We calculated the volume per atom and band gap of 10 crystals of space group P3m1 with PBEsol+D3(BJ), using GPAW, and collected the results in the table. Mean atomic masses were taken from the formulas, not from the calculations.

```
crystal    volume per atom (Å³)  mean atomic mass (u)  band gap (eV)
Ba2SbI                    48.05                   131          1.341
ZnCdHgSe3                 25.58                   103          0.000
In3SbAsP                  28.17                    95          0.000
ZnCdSe2                   24.30                    84          0.731
Ca2SbI                    35.94                    82          1.462
Ga3SbAsP                  23.29                    73          0.000
Zn3HgS4                   20.05                    66          0.912
Ga3SbPN                   19.30                    63          0.000
Al3SbAsP                  23.36                    51          0.358
B3SbAsP                   13.92                    43          0.390
```

Among these crystals, B3SbAsP has the smallest volume per atom (13.92 Å³) and Ba2SbI the largest (48.05 Å³). As a rule, the larger the volume per atom, the higher the mean atomic mass, though not without exceptions. An exception is Ca2SbI: its volume per atom is larger than that of ZnCdHgSe3 (35.94 Å³ against 25.58 Å³), yet its mean atomic mass is lower (82 u against 103 u). Likewise, Al3SbAsP has a larger volume per atom than Zn3HgS4 (23.36 Å³ and 20.05 Å³), while its mean atomic mass is lower (51 u and 66 u). Here a step down the group does not always shift the volume per atom the same way: B3SbAsP 13.92 Å³, Al3SbAsP 23.36 Å³, Ga3SbAsP 23.29 Å³, In3SbAsP 28.17 Å³.